We ran PBE calculations in VASP for 10 crystals with the half-Heusler structure. The table shows the resulting minimum direct gap and lattice parameter a.

| crystal | minimum direct gap (eV) | a (Å) |
|---|---|---|
| ZrSO | 1.6 | 5.7795 |
| TaFeSb | 1.5 | 5.9532 |
| NbFeSb | 1.2 | 5.9537 |
| HfPtSi | 2.1 | 6.0963 |
| ZrCoSb | 1.7 | 6.0967 |
| TiOsTe | 0.4 | 6.1698 |
| HfPtGe | 1.1 | 6.1712 |
| LiMgAs | 1.6 | 6.2038 |
| HfPtSn | 1.8 | 6.3771 |
| YNiBi | 0.4 | 6.4928 |

The minimum direct gap does not tell you much about the lattice parameter a here. We see no clear trend. Going down a group gives this series: HfPtSi 2.1 eV, HfPtGe 1.1 eV, HfPtSn 1.8 eV. The minimum direct gap shows no steady rise or fall.